Lead-doped crystals compared by maximum atomic spin moment and gap between filled and empty levels

I ran r2SCAN calculations in VASP 6.6.1 for 7 lead-doped crystals, and the table collects the resulting maximum atomic spin moment and gap between filled and empty levels.

<table>
<tr><th>crystal</th><th>crystal structure</th><th>defect</th><th>max. spin moment of an atom (μB)</th><th>gap between filled and empty levels (eV)</th></tr>
<tr><td>LaFe2BiO6</td><td>R3</td><td>Pb-doped, cell of 30 atoms</td><td>4.0</td><td>0.42</td></tr>
<tr><td>Na2H6SeSO10</td><td>P1</td><td>Pb-doped, cell of 40 atoms</td><td>0.4</td><td>1.56</td></tr>
<tr><td>Al2O3</td><td>C2/m</td><td>Pb-doped, cell of 30 atoms</td><td>0.3</td><td>0.29</td></tr>
<tr><td>Ga2S3</td><td>Cc</td><td>Pb-doped, cell of 30 atoms</td><td>0.2</td><td>0.31</td></tr>
<tr><td>LaAlO3</td><td>R-3c</td><td>Pb-doped, cell of 40 atoms</td><td>0.2</td><td>0.15</td></tr>
<tr><td>Ga3AlN4</td><td>P-43m</td><td>Pb-doped, cell of 32 atoms</td><td>0.1</td><td>0.00</td></tr>
<tr><td>Ga2Te5</td><td>I4/m</td><td>Pb-doped, cell of 56 atoms</td><td>0.1</td><td>0.06</td></tr>
</table>

Pb-doped Na2H6SeSO10 has the largest gap between filled and empty levels here (1.56 eV), while Pb-doped Ga3AlN4 sits at the other end with 0.00 eV. Crystals with a larger gap between filled and empty levels mostly turn out to have a larger maximum atomic spin moment as well.

The rule does not hold for Pb-doped Na2H6SeSO10 compared with Pb-doped LaFe2BiO6. Its gap between filled and empty levels is larger (1.56 eV versus 0.42 eV), but its maximum atomic spin moment is smaller (0.4 μB versus 4.0 μB). The 4 crystals that contain oxygen have a mean gap between filled and empty levels of 0.60 eV, the others one of 0.12 eV.